The table lists the change in volume per atom, distance to the site's neighbours and density of states near the Fermi level of 12 point defects in crystals that contain molybdenum, calculated with rSCAN in VASP.

| crystal | crystal structure | defect | change in volume (%) | mean distance to neighbours (Å) | DOS within 0.4 eV of the Fermi level (states/eV per atom) |
|---|---|---|---|---|---|
| W3Mo2Si6Ge4 | I4mm | 25% As | 0.69 | 2.74 | 0.218 |
| TiMoN2 | P-6m2 | 25% Nb | 1.42 | 2.20 | 0.236 |
| Mo4SiGe7 | Pm | 14.3% Al | 0.03 | 2.61 | 0.272 |
| MoAs2 | C2/m | 25% Ta | 1.82 | 2.83 | 0.408 |
| WMo | Cmmm | 25% Nb | 1.67 | 2.75 | 0.460 |
| NbMoSi2Ge2 | Pm | 25% In | 4.06 | 2.90 | 0.463 |
| RuMo7N8 | P-3m1 | 14.3% Nb | 1.23 | 2.28 | 0.463 |
| TaMoC2 | P-6m2 | 25% Nb | 0.03 | 2.27 | 0.481 |
| Zr3MoN4 | P-6m2 | Hf-doped, cell of 32 atoms | -0.28 | 2.24 | 0.499 |
| MoN | P6_3/mmc | 25% O | 1.45 | 2.29 | 0.548 |
| WMo2 | CdI2 type | 11.1% Nb, +1.2% biaxial strain in the (0001) plane | 0.30 | 2.76 | 0.554 |
| Pt2WMo | Pmm2 | 25% Au | 1.62 | 2.80 | 0.606 |

Pt2WMo with 25% Au has the highest density of states near the Fermi level in the table, 0.606 states/eV per atom, and W3Mo2Si6Ge4 with 25% As the lowest, 0.218 states/eV per atom. In this table, density of states near the Fermi level and distance to the site's neighbours show no clear relation. For the 3 crystals that contain germanium, the density of states near the Fermi level averages 0.318 states/eV per atom. For the remaining crystals it averages 0.473 states/eV per atom. The density of states near the Fermi level of MoN with 25% O, 0.548 states/eV per atom, is close to that of WMo2 with 11.1% Nb, 0.554 states/eV per atom. Their distances to the site's neighbours, 2.29 Å and 2.76 Å, are not.